**Shear moduli, computed for crystals that contain hafnium**

Below you'll find the shear moduli of 12 crystals that contain hafnium. Everything was calculated in UPET 0.3.1 at the PET-OMat-S level. The mean atomic mass follows directly from the chemical formula, so no calculation was needed for it.

```
crystal             shear modulus (GPa)  mean atomic mass (u)
Hf2TiNbO8 (Pmmm)                   91.7                 52.15
Ba2HfMnO6 (P4/mmm)                 92.6                 60.41
Zr3HfC3N (R3m)                    162.1                 62.78
ZrHf3Ti2N6 (Pm)                   139.3                 67.21
HfTaVN3 (P3m1)                    109.1                 75.40
Hf6AlSiC4 (P-6m2)                 116.1                 97.84
Hf2TaSiC2 (P3m1)                  122.0                 98.34
ZrHfS (Imm2)                       57.5                100.59
HfTiPd6 (P4/mmm)                   82.0                108.11
Zr3Hf (Cu3Au type)                 32.0                113.04
Hf3Ge (Pm-3n)                      44.2                152.03
DyZrHf2 (Pmm2)                     52.7                152.68
```

The range of shear modulus runs from 32.0 GPa for Zr3Hf up to 162.1 GPa for Zr3HfC3N. Shear modulus and mean atomic mass mostly pull in opposite directions in this table. One exception is Hf2TaSiC2 against Hf2TiNbO8: Hf2TaSiC2 has the higher shear modulus (122.0 GPa versus 91.7 GPa), but its mean atomic mass is higher, 98.34 u versus 52.15 u. Of the crystals listed, 3 contain nitrogen. Their shear modulus averages 136.8 GPa, against 76.8 GPa for the remaining ones.

Keep in mind that some of these crystals exist only on paper, and calculations of this kind can't say whether every one of them can be made.